### Computed degree of spin polarisation near the Fermi level, Fermi velocity and net spin moment per atom for crystals of space group P4mm

For 10 crystals of space group P4mm, the degree of spin polarisation near the Fermi level, Fermi velocity and net spin moment per atom were calculated with PBEsol using FLEUR MaX-R8.1, and the results are given in the table. Prior to these calculations, the structures were relaxed with PBE.

```
crystal   degree of spin polarisation (%)  mean Fermi velocity (×10⁵ m/s)  net moment per atom (μB)
AlCoRuSn                                3                            3.91                     0.085
TiTaCoRu                               16                            2.93                     0.368
CrFe2Ni                                 7                            3.14                     1.146
CoNi2Pt                                69                            2.75                     0.858
FeCo2Ni                                59                            3.29                     1.634
TiAlCoIr                               25                            2.48                     0.231
AlCoCuPt                               46                            2.60                     0.275
ZnCoNiSn                                5                            4.24                     0.172
TiAlCoNi                                4                            2.62                     0.179
FeCoNiPt                               64                            2.63                     1.408
```

Crystals with a higher degree of spin polarisation near the Fermi level tend to have a larger net spin moment per atom as well. The tendency does not hold for AlCoCuPt and CrFe2Ni. With a degree of spin polarisation near the Fermi level of 46 %, AlCoCuPt exceeds CrFe2Ni (7 %), but its net spin moment per atom, 0.275 μB, is smaller than that of CrFe2Ni, 1.146 μB. For the remaining crystals the mean degree of spin polarisation near the Fermi level is 17 %, whereas for the 3 crystals that contain platinum it is 60 %.